Calculated Young's modulus, elastic constant C44 and mean nearest-neighbour distance of crystals of three elements

The following table reports calculated Young's modulus, elastic constant C44 and mean nearest-neighbour distance for 10 crystals of three elements. The calculations were made with PBEsol, and VASP 6.6.1 was used throughout.

| crystal | structure | Young's modulus (GPa) | C44 (GPa) | mean nearest-neighbour distance (Å) |
|---|---|---|---|---|
| K4CdAs2 | R-3m | 20 | 5 | 2.977 |
| KZn4As3 | P4/mmm | 44 | 10 | 2.635 |
| LaNbO3 | cubic perovskite | 115 | 14 | 2.176 |
| KLiTe | P6_3/mmc | 34 | 14 | 3.021 |
| BaSrF4 | P4/mmm | 77 | 28 | 2.553 |
| CaCdAu2 | Heusler | 53 | 31 | 2.978 |
| LiAlC | P6_3/mmc | 126 | 49 | 2.179 |
| Ta2Zn2O7 | Fd-3m | 191 | 64 | 2.022 |
| AlGa3P4 | P-43m | 128 | 65 | 2.358 |
| ZrNi2Sn | Heusler | 143 | 76 | 2.697 |

Taken as a whole, the table shows a smaller mean nearest-neighbour distance for crystals whose Young's modulus is higher. An exception is found in ZrNi2Sn and LaNbO3. The Young's modulus of ZrNi2Sn is higher (143 GPa against 115 GPa), but its mean nearest-neighbour distance, at 2.697 Å, is larger than that of LaNbO3, at 2.176 Å. At the upper end of the range in mean nearest-neighbour distance stands KLiTe, with 3.021 Å. At the lower end stands Ta2Zn2O7, with 2.022 Å.